## Table of crystals of four elements with Young's modulus, maximum zone-centre phonon frequency without LO shift and minimum optical phonon frequency

The table below lists the Young's modulus, maximum zone-centre phonon frequency without LO shift and minimum optical phonon frequency of 7 crystals of four elements, all calculated with MACE-MPA-0+D3(BJ) in MACE 0.3.16.

```
crystal	structure	Young's modulus (GPa)	max. phonon at Γ, no LO shift (cm⁻¹)	min. optical phonon at Γ (cm⁻¹)
GeSnBi4Se8	Cm	40	197	35.8
CdHg4Te4S	Imm2	34	222	19.1
Na2BiSbO4	C2	69	541	90.0
Ba2TiPbO6	Fm-3m	194	713	46.3
ZrHfGe2O8	I-4	248	743	147.5
KScSn2O6	Amm2	165	762	51.4
NaLaTi2O6	P4/mmm	253	805	56.5
```

Looking down the columns, crystals with a higher minimum optical phonon frequency usually also show a higher Young's modulus. Na2BiSbO4 and Ba2TiPbO6 go against the trend. The minimum optical phonon frequency is higher for Na2BiSbO4 (90.0 cm⁻¹ versus 46.3 cm⁻¹), but the Young's modulus of Na2BiSbO4 (69 GPa) is lower than that of Ba2TiPbO6 (194 GPa). The minimum optical phonon frequency ranges from 19.1 cm⁻¹ for CdHg4Te4S up to 147.5 cm⁻¹ for ZrHfGe2O8.